**Calculated Poisson's ratios for crystals that contain sulfur**

Here are calculated Poisson's ratios for 18 crystals that contain sulfur. The calculations were done with SevenNet-l3i5 in SevenNet 0.13.0. I took the mean atomic mass straight from the formula, not from the calculations.

```
crystal             mean atomic mass (u)  Poisson's ratio
TiGe2S2O4 (P1)                        36             0.23
AlGa2InS6 (Cm)                        47             0.24
ScTaS2 (P-3m1)                        73             0.27
La8SeS7O4 (Pm)                        74             0.30
LiNbS3 (R-3)                          39             0.31
Ca2Ir2SO5 (Cm)                        58             0.31
MoSnTe2S2 (Imm2)                      89             0.32
Ga2CuAgTe2SeS (P1)                    85             0.35
Zn2Hg2TeSe2S (R3m)                   106             0.35
MgCd3Se3S (R3m)                       79             0.35
Ga2CuAgTe2S2 (C2)                     79             0.35
Zn2Hg2Se3S (Pm)                      100             0.35
Cu2S (Cmcm)                           53             0.36
Cd2Hg2SeS3 (Cm)                      100             0.37
CdHg4S5 (Imm2)                       108             0.37
LaVSO2 (P4/mmm)                       51             0.37
MgS2 (R-3m)                           29             0.41
MnCdS2 (P-3m1)                        58             0.42
```

I see no clear relation between mean atomic mass and Poisson's ratio in this table. For the crystals that contain cadmium, 4 in all, the Poisson's ratio averages 0.38. For the remaining ones it averages 0.32.